Using MACE 0.3.16 with MACE-MPA-0, we computed the elastic constant C13 and Young's modulus of 13 crystals of two elements. The results are listed in the table.

\begin{tabular}{lrrr}
\hline
crystal & structure & C13 (GPa) & Young's modulus (GPa) \\
\hline
GeSn9 & R3m & 27.6 & 29.57 \\
Si2Sn3 & R3m & 39.4 & 49.09 \\
Zn2Al7 & P-31m & 64.7 & 56.06 \\
Au8Pt & I4/mmm & 135.7 & 69.29 \\
ZnS & P6\_3mc & 38.9 & 80.82 \\
SiGe & wurtzite & 35.4 & 116.04 \\
Ni7Si4 & P-6m2 & 89.2 & 163.48 \\
Si9C5 & R3m & 108.7 & 177.47 \\
MnFe2 & P-3m1 & 25.5 & 201.49 \\
Pt3Ru2 & R-3m & 174.3 & 273.48 \\
TaS & I4\_1md & 189.2 & 305.83 \\
NbN & WC type & 252.7 & 465.04 \\
IrRu5 & R32 & 212.4 & 561.31 \\
\hline
\end{tabular}

When the crystals were compared, those with a higher elastic constant C13 mostly also had a higher Young's modulus. An exception to this was Zn2Al7: its elastic constant C13 (64.7 GPa) was higher than that of MnFe2 (25.5 GPa), but its Young's modulus (56.06 GPa) was lower than that of MnFe2 (201.49 GPa). The highest Young's modulus in the table was found for IrRu5, at 561.31 GPa, while the lowest Young's modulus was that of GeSn9, at 29.57 GPa.